For 9 crystals of three elements, we calculated the band gap and effective electron mass with r2SCAN, using GPAW 26.7.0, and gathered the results in the table.

```json
[
  {"crystal": "CaCO3 (Pnma)", "band gap (eV)": 5.484, "electron mass (mₑ)": 1.32},
  {"crystal": "ScAlO3 (R-3)", "band gap (eV)": 5.004, "electron mass (mₑ)": 2.63},
  {"crystal": "HfSiO4 (I4_1md)", "band gap (eV)": 3.980, "electron mass (mₑ)": 1.45},
  {"crystal": "TaNO (C2/m)", "band gap (eV)": 2.633, "electron mass (mₑ)": 1.20},
  {"crystal": "NaSbN2 (R-3m)", "band gap (eV)": 2.275, "electron mass (mₑ)": 0.22},
  {"crystal": "ZnCd7Se8 (P3m1)", "band gap (eV)": 1.082, "electron mass (mₑ)": 0.10},
  {"crystal": "Ti3SiC4 (P-43m)", "band gap (eV)": 1.022, "electron mass (mₑ)": 0.78},
  {"crystal": "AlGaSe3 (C2/m)", "band gap (eV)": 0.774, "electron mass (mₑ)": 0.11},
  {"crystal": "Al2BAs3 (P3m1)", "band gap (eV)": 0.504, "electron mass (mₑ)": 0.12}
]
```

Of all the crystals here, CaCO3 has the largest band gap (5.484 eV) and Al2BAs3 the smallest (0.504 eV). Here band gap and effective electron mass go hand in hand. Where the band gap is larger, the effective electron mass is usually larger too. The trend does not hold for ZnCd7Se8 and Al2BAs3. With 1.082 eV against 0.504 eV, ZnCd7Se8 is the one whose band gap is larger, but its effective electron mass is smaller (0.10 mₑ against 0.12 mₑ). On average, the band gap is 4.275 eV for the 4 crystals that contain oxygen and 1.131 eV for the others.